Ionisation energy and minimum direct gap for a set of films that contain hydrogen

The table below lists the ionisation energy and minimum direct gap of 8 films that contain hydrogen, calculated with PBEsol in GPAW 26.7.0.

```
crystal,crystal structure,film,ionisation energy (eV),minimum direct gap (eV)
Rb2CaH3F(001),–,"15 Å, F at the surface",3.66,3.35
H4BrN(110),P-43m,14.0 Å,5.63,3.84
Rb2CaH3Cl(001),–,"15 Å, Cl at the surface",5.12,3.69
NaHS(001),P2_1/m,11.6 Å,5.16,3.18
Ca2HN(10-10),P-3m1,12.0 Å,2.06,0.80
Na2HF(110),P4/mmm,9.4 Å,4.36,3.79
CsBiHF5(11-20),–,"8 Å, H at the surface",8.22,3.86
Na2HCl(11-20),R-3m,3.7 Å,4.83,3.55
```

The largest minimum direct gap in the table belongs to CsBiHF5(11-20), at 3.86 eV, while the smallest is that of Ca2HN(10-10), at 0.80 eV. On the whole, the minimum direct gap is larger where the ionisation energy is higher. NaHS(001) departs from this tendency: its ionisation energy is higher than that of Na2HF(110) (5.16 eV against 4.36 eV), yet its minimum direct gap is smaller (3.18 eV against 3.79 eV).